The table below lists the work function and density of states near the Fermi level of 12 films that contain germanium, all of which I calculated with r2SCAN in VASP. The crystal structures used here had already been relaxed with PBEsol.

<table>
<tr><th>crystal</th><th>crystal structure</th><th>film</th><th>work function (eV)</th><th>DOS within 0.2 eV of the Fermi level (states/eV per atom)</th></tr>
<tr><td>YTiGe(100)</td><td>P4/nmm</td><td>8.0 Å</td><td>3.578</td><td>1.241</td></tr>
<tr><td>Hf3Co2Ge3(001)</td><td>Cmcm</td><td>13.2 Å</td><td>4.568</td><td>0.624</td></tr>
<tr><td>BaCo2Ge2(100)</td><td>I4/mmm</td><td>5.9 Å</td><td>3.295</td><td>0.613</td></tr>
<tr><td>VMo2Si5Ge(010)</td><td>Cm</td><td>4.5 Å</td><td>4.558</td><td>0.603</td></tr>
<tr><td>TiVSi2Ge2(100)</td><td>C2</td><td>8.3 Å</td><td>4.311</td><td>0.589</td></tr>
<tr><td>Mo5Ge2C3(11-20)</td><td>–</td><td>7 Å, Ge at the surface</td><td>4.709</td><td>0.580</td></tr>
<tr><td>Al5Ru3Ge(10-10)</td><td>–</td><td>15 Å, Ge at the surface</td><td>4.626</td><td>0.562</td></tr>
<tr><td>HfTiSi3Ge(100)</td><td>C2</td><td>4.3 Å</td><td>4.255</td><td>0.529</td></tr>
<tr><td>NiPdGe(100)</td><td>P4/nmm</td><td>7.2 Å</td><td>4.650</td><td>0.422</td></tr>
<tr><td>Ni2SiGe(010)</td><td>P2_1/m</td><td>6.8 Å</td><td>4.788</td><td>0.399</td></tr>
<tr><td>Si4GeC(010)</td><td>Imm2</td><td>5.5 Å</td><td>4.902</td><td>0.308</td></tr>
<tr><td>Pt2SiGe(100)</td><td>Pmma</td><td>4.9 Å</td><td>4.824</td><td>0.163</td></tr>
</table>

As far as I can see, the work function tends to be smaller where the density of states near the Fermi level is higher, with some exceptions. For Hf3Co2Ge3(001) and HfTiSi3Ge(100), the relation is reversed. The density of states near the Fermi level of Hf3Co2Ge3(001) is higher (0.624 states/eV per atom against 0.529 states/eV per atom), but its work function is larger (4.568 eV against 4.255 eV). Of all the crystals in the table, Si4GeC(010) has the largest work function (4.902 eV) and BaCo2Ge2(100) the smallest (3.295 eV).